# Crystals of space group I4/mmm that contain silicon: volume per atom and density

We compute the volume per atom and density of 10 crystals of space group I4/mmm that contain silicon with LDA, using the unnamed plane-wave code, and collect the results in the table.

| crystal | volume per atom (Å³) | density (g/cm³) |
|---|---|---|
| LaIr2Si2 | 16.9 | 11.36 |
| SiO2 | 17.3 | 1.93 |
| Si | 20.8 | 2.24 |
| WSi2 | 13.1 | 10.11 |
| YRu2Si2 | 15.9 | 7.24 |
| ScCo2Si2 | 12.9 | 5.64 |
| MoSi2 | 13.1 | 6.45 |
| YIr2Si2 | 15.8 | 11.10 |
| YOs2Si2 | 16.1 | 10.83 |
| YRh2Si2 | 15.6 | 7.46 |

At 20.8 Å³, the volume per atom of Si exceeds that of every other crystal here, and at 12.9 Å³, the volume per atom of ScCo2Si2 falls below all the rest. The density does not follow the volume per atom in any clear way here. For every crystal, density is the ratio of mean atomic mass to volume per atom. A factor of 1.6605 converts u per Å³ into g/cm³.